### Crystals that contain iron compared by density of states near the Fermi level, degree of spin polarisation near the Fermi level and formation energy

Listed below are density of states near the Fermi level, degree of spin polarisation near the Fermi level and formation energy of 14 crystals that contain iron. Every value was calculated with PBEsol using ABINIT.

```
crystal   structure  DOS within 0.2 eV of the Fermi level (states/eV per atom)  degree of spin polarisation (%)  formation energy (eV/atom)
FePd         P4/mmm                                                      0.630                            57.37                     -0.0242
Fe3Si         Fm-3m                                                      0.840                             7.01                     -0.3837
FeSi      rock salt                                                      1.426                            61.45                      0.2057
Fe4Si3Sn         R3                                                      0.870                            66.49                     -0.3199
SrFeCO2      P4/mmm                                                      0.336                             1.06                     -0.8649
FePd           R-3m                                                      0.843                            66.67                      0.0513
GaFe3         Fm-3m                                                      0.812                            39.53                     -0.1166
FeCo      CsCl type                                                      0.728                            56.50                     -0.0319
FeNi           R-3m                                                      0.891                            46.83                      0.0128
Fe3Sn         Fm-3m                                                      0.845                            33.21                      0.0584
SrFeSiO2     P4/mmm                                                      0.508                            23.48                     -0.7137
FePt      CsCl type                                                      1.395                            80.60                     -0.0121
Fe4Si3Pb         R3                                                      0.863                            75.23                     -0.1103
FeSi       P6_3/mmc                                                      1.113                            50.98                      0.2323
```

The density of states near the Fermi level is highest for FeSi (rock salt) (1.426 states/eV per atom) and lowest for SrFeCO2 (0.336 states/eV per atom). On the whole, the crystals with a higher density of states near the Fermi level are also those with a higher formation energy, with some exceptions.

Compare Fe4Si3Sn with FePd (P4/mmm): Fe4Si3Sn has the higher density of states near the Fermi level, 0.870 states/eV per atom against 0.630 states/eV per atom, and still its formation energy (-0.3199 eV/atom) is lower than that of FePd (P4/mmm) (-0.0242 eV/atom). The same kind of exception occurs for FePt against Fe3Sn. With 1.395 states/eV per atom, FePt has the higher density of states near the Fermi level of the two (0.845 states/eV per atom for Fe3Sn), while its formation energy of -0.0121 eV/atom is lower than the 0.0584 eV/atom of Fe3Sn.